The following 16 crystals of space group R-3m were calculated with PET-OMat-S in UPET. The table gives their density and maximum zone-centre phonon frequency without LO shift. The mean atomic mass is computed from the formula and is not an output of the calculations.

\begin{tabular}{lrrr}
\hline
crystal & mean atomic mass (u) & density (g/cm³) & max. phonon at Γ, no LO shift (cm⁻¹) \\
\hline
Zn2Ni3O5 & 39 & 6.606 & 528 \\
TiNb3N4 & 48 & 7.435 & 522 \\
Co3Pt2Si10 & 57 & 6.611 & 389 \\
MnAl2Pt4Ru & 124 & 13.692 & 293 \\
Cu3Rh & 73 & 9.698 & 251 \\
Fe4Ni3 & 57 & 8.360 & 303 \\
Nb4Te3 & 108 & 8.426 & 220 \\
Al2Cu3Ir3 & 103 & 12.292 & 318 \\
K3Au3Sb2 & 119 & 6.209 & 181 \\
Ta3Al4C6 & 56 & 8.127 & 800 \\
Ta4W3 & 182 & 16.991 & 172 \\
CdCN2 & 38 & 4.611 & 2027 \\
Zr4TiN5 & 48 & 6.885 & 523 \\
Ta7Cu6 & 127 & 13.883 & 302 \\
NiPdSi4 & 46 & 5.175 & 336 \\
Ni6Pt & 78 & 11.076 & 291 \\
\hline
\end{tabular}

Crystals with a higher maximum zone-centre phonon frequency without LO shift tend to have a lower mean atomic mass, though not without exception. Compare Ta3Al4C6 and NiPdSi4: the maximum zone-centre phonon frequency without LO shift is 800 cm⁻¹ for Ta3Al4C6 and 336 cm⁻¹ for NiPdSi4, so Ta3Al4C6 has the higher maximum zone-centre phonon frequency without LO shift. Its mean atomic mass is nevertheless higher, at 56 u against 46 u. Crystals that contain nitrogen, 3 in total, average 1024 cm⁻¹ in maximum zone-centre phonon frequency without LO shift, compared with 337 cm⁻¹ for the remaining ones.